Calculated data: mean nearest-neighbour distance and density of 12 crystals of two elements. Method: SOGGA. Program: VASP. Unlike the other columns, the mean atomic mass is derived from the formula.

```
crystal  structure  mean nearest-neighbour distance (Å)  mean atomic mass (u)  density (g/cm³)
HgSe      wurtzite                                2.647                 139.8              8.1
NbC        WC type                                2.251                  52.5              7.7
CdO      rock salt                                2.348                  64.2              8.2
LuS      rock salt                                2.647                 103.5              9.3
SnO2        rutile                                2.063                  50.2              6.9
NiCu         P-3m1                                2.451                  61.1              9.5
TiSi          Cmcm                                2.451                  38.0              4.4
NiCu         P-6m2                                2.455                  61.1              9.4
HfSe     NiAs type                                2.692                 128.7             11.6
PtS      rock salt                                2.475                 113.6             12.4
AlSe     rock salt                                2.689                  53.0              4.5
CoSi          Pnma                                2.253                  43.5              6.5
```

HfSe has the largest mean nearest-neighbour distance in the table, 2.692 Å. SnO2 has the smallest mean nearest-neighbour distance, 2.063 Å. The mean atomic mass follows the mean nearest-neighbour distance in most cases. A larger mean nearest-neighbour distance tends to mean a higher mean atomic mass. TiSi goes against this: its mean nearest-neighbour distance is larger than that of NbC (2.451 Å against 2.251 Å), yet its mean atomic mass is lower (38.0 u against 52.5 u). Compare NiCu (P-3m1) with PtS. Mean nearest-neighbour distance: 2.451 Å and 2.475 Å, nearly the same. Mean atomic mass: 61.1 u and 113.6 u, clearly different.